Results for films that contain tungsten: density of states near the Fermi level and work function

The table below lists the density of states near the Fermi level and work function of 8 films that contain tungsten, which I calculated with WC in GPAW. I used structures that had been relaxed beforehand with PBEsol.

```
crystal           crystal structure                     film  DOS within 0.2 eV of the Fermi level (states/eV per atom)  work function (eV)
WMoSi4(110)                    Cmme                    5.9 Å                                                       0.44                 4.9
Co3W2Si10(110)                    –   10 Å, W at the surface                                                       0.49                 4.9
WMoN(110)                    I4_1md                    7.5 Å                                                       0.58                 4.3
WGe2(001)                    I4/mmm                   16.4 Å                                                       0.62                 4.6
Hf3W3Se2O10(010)                  –  10 Å, Se at the surface                                                       0.63                 4.0
WP(110)                      I4_1md                    6.8 Å                                                       0.74                 4.5
HfNi4W(100)                       –   8 Å, Ni at the surface                                                       0.91                 5.0
TiW(010)                       Cmmm                    9.0 Å                                                       1.42                 4.7
```

In terms of density of states near the Fermi level, TiW(010) was at the top with 1.42 states/eV per atom and WMoSi4(110) at the bottom with 0.44 states/eV per atom. Across these crystals, knowing the density of states near the Fermi level told little about the work function.